# Calculated volume per atom and density for crystals of space group Pm-3m

Below are the calculated volume per atom and density of 13 crystals of space group Pm-3m. The calculations used PBE+D3 as implemented in CP2K. The mean atomic mass depends only on the formula of a crystal and is therefore not part of the calculated results.

| crystal | volume per atom (Å³) | mean atomic mass (u) | density (g/cm³) |
|---|---|---|---|
| Al3InN4 | 9.764 | 31.47 | 5.35 |
| Mg3ZnS4 | 17.581 | 33.32 | 3.15 |
| Sb | 30.124 | 121.76 | 6.71 |
| Sr3SnO | 27.356 | 79.51 | 4.83 |
| Ca3MgO4 | 13.090 | 26.07 | 3.31 |
| BaCd3O4 | 16.003 | 67.32 | 6.99 |
| Te3Se5 | 26.090 | 97.21 | 6.19 |
| MgCd3O4 | 12.838 | 53.19 | 6.88 |
| BaCa3O | 29.921 | 54.71 | 3.04 |
| Sn | 29.605 | 118.71 | 6.66 |
| Si | 15.912 | 28.09 | 2.93 |
| Sr3GeO | 26.091 | 70.30 | 4.47 |
| AlIn3N4 | 12.049 | 53.43 | 7.36 |

As a rule, though not without exceptions, the volume per atom is larger for crystals whose mean atomic mass is higher. The tendency does not hold for Te3Se5 and BaCa3O. Although the mean atomic mass of Te3Se5 is higher (97.21 u compared with 54.71 u), its volume per atom of 26.090 Å³ is smaller than the 29.921 Å³ of BaCa3O. Here, too, the tendency does not hold. For AlIn3N4, the mean atomic mass is higher than for Si (53.43 u and 28.09 u), whereas the volume per atom is smaller (12.049 Å³ and 15.912 Å³). In volume per atom, the table spans from Al3InN4, at 9.764 Å³, up to Sb, at 30.124 Å³.